For 11 point defects in crystals that contain molybdenum, the table reports distance to the site's neighbours and change in volume per atom as obtained from calculations with r2SCAN+D3(BJ). These calculations were carried out in VASP 6.6.1.

| crystal | crystal structure | defect | mean distance to neighbours (Å) | change in volume (%) |
|---|---|---|---|---|
| Mo2SeS3 | P2_1/m | Te-doped, cell of 24 atoms | 2.693 | 2.0 |
| WMo3Se5S3 | P3m1 | Sb-doped, cell of 36 atoms | 2.727 | 1.1 |
| NbMoSeS3 | P3m1 | Br-doped, cell of 24 atoms | 2.622 | 0.7 |
| Mo4SeS7 | P3m1 | 14.3% As | 2.617 | 0.7 |
| Mo2TeSe2S | P3m1 | Br-doped, cell of 24 atoms | 2.643 | 0.4 |
| WMo3Se8 | P-6m2 | Nb-doped, cell of 36 atoms | 2.564 | 0.4 |
| Mo4TeSe5S2 | P3m1 | Cl-doped, cell of 36 atoms | 2.535 | 0.2 |
| Mo2TeS3 | P3m1 | Bi-doped, cell of 24 atoms | 2.887 | 0.2 |
| Ta2Mo2Se7S | P3m1 | 4.76% As | 2.522 | −0.2 |
| TaMo3S8 | P-6m2 | 4.17% N | 2.017 | −0.6 |
| MoSeS | P-3m1 | N-doped, cell of 36 atoms | 2.014 | −1.0 |

The data show a tendency for the change in volume per atom and the distance to the site's neighbours to move together. A crystal with a larger change in volume per atom mostly has a larger distance to the site's neighbours. Br-doped NbMoSeS3 runs against this tendency when compared with Bi-doped Mo2TeS3. Its change in volume per atom is larger, with 0.7 % as opposed to 0.2 %. Its distance to the site's neighbours, however, is smaller, with 2.622 Å as opposed to 2.887 Å. The comparison of Mo4SeS7 with 14.3% As with Br-doped Mo2TeSe2S gives a further counterexample. Although Mo4SeS7 with 14.3% As has a larger change in volume per atom than Br-doped Mo2TeSe2S (0.7 % against 0.4 %), its distance to the site's neighbours is smaller (2.617 Å against 2.643 Å).